The table lists lattice parameter b and lattice parameter a for 7 crystals of space group P2/m that contain nitrogen, calculated with PBEsol in ABINIT.

```json
[
  {"crystal": "ScInN2", "b (Å)": 3.2399, "a (Å)": 5.55},
  {"crystal": "ScAlIn2N4", "b (Å)": 3.1718, "a (Å)": 5.47},
  {"crystal": "Sc3GaIn2N6", "b (Å)": 3.1961, "a (Å)": 5.46},
  {"crystal": "Sc3Ga2InN6", "b (Å)": 3.1510, "a (Å)": 5.38},
  {"crystal": "ScGaN2", "b (Å)": 3.0904, "a (Å)": 5.30},
  {"crystal": "ScAlGaInN4", "b (Å)": 3.0981, "a (Å)": 5.29},
  {"crystal": "ScAlGa2N4", "b (Å)": 3.0292, "a (Å)": 5.16}
]
```

Lattice parameter b is largest for ScInN2, at 3.2399 Å, and smallest for ScAlGa2N4, at 3.0292 Å. A larger lattice parameter a generally goes with a larger lattice parameter b, though not in every case. ScAlIn2N4 and Sc3GaIn2N6 break the pattern. Lattice parameter a: 5.47 Å for ScAlIn2N4, 5.46 Å for Sc3GaIn2N6. Lattice parameter b: 3.1718 Å for ScAlIn2N4, 3.1961 Å for Sc3GaIn2N6, so the lattice parameter b of ScAlIn2N4 is smaller.

Some of these crystals exist only on paper. The calculations do not show which of them can be made.